Calculations with PBE in GPAW gave the formation energies of 9 crystals of space group Amm2. These values are collected in the table. Mean atomic mass depends only on the formula. It is not a result of the calculations.

```
crystal,formation energy (eV/atom),mean atomic mass (u)
Mg14SiPb,0.0223,35.97
MgCdSn2O4,-1.3784,54.77
Hf3NbO8,-3.1226,63.03
GaInB6Sb8,0.3807,76.47
Ga2CoAg,0.0320,76.56
HfWSi4,-0.1916,79.11
Na4Hg2SbAs,-0.2594,86.23
NaLaHf2Te6,-0.7783,128.45
GeSnPb14,0.2199,193.26
```

Here the mean atomic mass does not follow the formation energy in any clear pattern.